The values in this table are band gaps for 16 crystals that contain antimony, calculated in VASP at the HSEsol level. The atomic positions and cell shapes were taken from a prior PBE relaxation. Unlike the other columns, the mean atomic mass does not depend on the calculations. It is given by the formula.

```
crystal      structure  mean atomic mass (u)  band gap (eV)
Au2SbAsO8           C2                 59.88            3.4
AlSb          wurtzite                 74.37            1.6
Li3Sb            Fm-3m                 35.65            1.3
Al2SbP           P-4m2                 51.67            1.2
Ba4NaSb3O       I4/mcm                105.95            1.1
Al2Ga2SbAs3       Cmm2                 67.49            1.0
Al2SbAs            R3m                 62.66            1.0
Ga7Sb3As3P          P1                 79.22            0.8
Ge2Sb2S5            Cm                 61.01            0.6
GaSb          wurtzite                 95.74            0.4
Sb3As             R-3m                110.05            0.0
In6Sb5As         P-4m2                114.39            0.0
Sb2AsP           P2_13                 87.35            0.0
CdSb          wurtzite                117.09            0.0
In2BSb2P          P3m1                 85.82            0.0
MgSnSb2           Ima2                 96.63            0.0
```

The band gap and the mean atomic mass broadly run in opposite directions here. A larger band gap usually means a lower mean atomic mass, though not in every case. Ba4NaSb3O and Ge2Sb2S5 are a case where the trend breaks. Although Ba4NaSb3O has the larger band gap, at 1.1 eV versus 0.6 eV, its mean atomic mass is higher, at 105.95 u versus 61.01 u.